This table contains 9 crystals of four elements. For each, the mean nearest-neighbour distance, Young's modulus, density and Debye temperature were calculated with PET-MAD-S 1.6 in UPET.

| crystal | structure | mean nearest-neighbour distance (Å) | Young's modulus (GPa) | density (g/cm³) | elastic Debye temperature (K) |
|---|---|---|---|---|---|
| ReWMoO9 | P3m1 | 1.87 | 293.20 | 6.27 | 596.06 |
| Sr2LuVO6 | P4/mmm | 2.11 | 205.76 | 6.29 | 506.53 |
| Sc2Al3InN6 | C2/m | 2.15 | 397.25 | 5.03 | 870.96 |
| HfNbMo2N4 | P2/m | 2.21 | 445.80 | 10.09 | 634.13 |
| Zr2Mo2SiC3 | P6_3mc | 2.26 | 286.58 | 7.03 | 566.94 |
| CdCu3SeS3 | Amm2 | 2.30 | 39.76 | 5.06 | 208.87 |
| Ga3InCd2S8 | C2 | 2.32 | 50.32 | 4.00 | 254.63 |
| Al2In2Se5S | C2 | 2.55 | 77.69 | 5.25 | 279.17 |
| AuPdSn6Bi2 | P2 | 2.85 | 42.33 | 9.12 | 147.29 |

The Debye temperature and the Young's modulus tend to rise together: where the Debye temperature is higher, the Young's modulus is mostly higher as well. The tendency does not hold for Sc2Al3InN6 compared with HfNbMo2N4. Although the Debye temperature of Sc2Al3InN6 is higher, at 870.96 K against 634.13 K, its Young's modulus of 397.25 GPa is lower than the 445.80 GPa of HfNbMo2N4. The 3 crystals that contain sulfur have a mean Debye temperature of 247.56 K, the others a mean of 553.65 K. Calculations of this kind do not show whether all of these crystals can be made. Some exist only on paper.